The table we put together listed the minimum optical phonon frequency and c-axis product of resistivity and mean free path of 11 crystals of space group I4/mmm that contain germanium, all calculated with PBEsol in VASP 6.6.1.

```
crystal   min. optical phonon at Γ (cm⁻¹)  c-axis product of resistivity and mean free path (×10⁻¹⁶ Ω m²)
SrGe4                                63.4                                                           30.84
MoGe2                               192.5                                                           22.11
Ru2Ge3                              101.8                                                           15.21
WGe2                                171.2                                                           15.05
CaCo2Ge2                            146.1                                                           13.22
CaPd2Ge2                             78.0                                                           11.62
SrAg2Ge2                             60.2                                                           10.72
SrCu2Ge2                             49.6                                                           10.09
LaNi2Ge2                             25.2                                                            9.62
LaPd2Ge2                             49.9                                                            8.64
NbGe3                                58.1                                                            6.18
```

- Of all the crystals, SrGe4 had the largest c-axis product of resistivity and mean free path, 30.84 ×10⁻¹⁶ Ω m², and NbGe3 had the smallest c-axis product of resistivity and mean free path, 6.18 ×10⁻¹⁶ Ω m².
- When we lined up c-axis product of resistivity and mean free path against minimum optical phonon frequency, the crystals with a larger c-axis product of resistivity and mean free path mostly had a higher minimum optical phonon frequency too, though not in every case.
- Take SrGe4 and WGe2. SrGe4 had a larger c-axis product of resistivity and mean free path (30.84 ×10⁻¹⁶ Ω m² vs. 15.05 ×10⁻¹⁶ Ω m²) but a lower minimum optical phonon frequency (63.4 cm⁻¹ vs. 171.2 cm⁻¹), which went against the trend.
- Likewise, when we put SrCu2Ge2 next to NbGe3, SrCu2Ge2 had the larger c-axis product of resistivity and mean free path at 10.09 ×10⁻¹⁶ Ω m² compared with 6.18 ×10⁻¹⁶ Ω m², but for minimum optical phonon frequency it was the other way round from what the trend suggested, with 49.6 cm⁻¹ for SrCu2Ge2 being lower than 58.1 cm⁻¹ for NbGe3.
- The c-axis product of resistivity and mean free path alone did not settle the minimum optical phonon frequency. Ru2Ge3 at 15.21 ×10⁻¹⁶ Ω m² and WGe2 at 15.05 ×10⁻¹⁶ Ω m² were close in c-axis product of resistivity and mean free path, yet their minimum optical phonon frequencies were 101.8 cm⁻¹ and 171.2 cm⁻¹.